Outward shift of the neighbours and maximum shift of a host atom across point defects in crystals that contain arsenic

For 8 point defects in crystals that contain arsenic we have calculated the outward shift of the neighbours and maximum shift of a host atom with PBEsol, using CP2K, and the results are collected in the following table.

| crystal | crystal structure | defect | mean outward shift of neighbours (Å) | max. shift of a host atom (Å) |
|---|---|---|---|---|
| Sr2Sc2As2C | P-6m2 | C vacancy, cell of 27 atoms | 0.31 | 0.3 |
| ZnCdSn2As4 | I-4 | Sn-on-As antisite, cell of 40 atoms | 0.14 | 0.3 |
| Al3Ga2InAs6 | Cm | In-on-Al antisite (site 3 of 3), cell of 24 atoms | 0.12 | 0.2 |
| GaIn2AsP2 | P3m1 | In-on-As antisite, cell of 24 atoms | 0.11 | 0.2 |
| Al2GaAs3 | I-4m2 | Al-on-Ga antisite, cell of 30 atoms | 0.00 | 0.0 |
| KSnAs | P6_3mc | K vacancy, cell of 23 atoms | -0.01 | 0.1 |
| Al6GaAs6P | Cm | P-on-As antisite (site 6 of 6), cell of 28 atoms | -0.07 | 0.1 |
| Al2SbAs | P3m1 | Sb vacancy, cell of 35 atoms | -0.20 | 0.9 |

In this table, the maximum shift of a host atom and the outward shift of the neighbours show no clear relation to each other. Splitting the table into the 4 crystals that contain aluminium and those that do not, we find mean values of the outward shift of the neighbours of -0.04 Å and 0.14 Å respectively.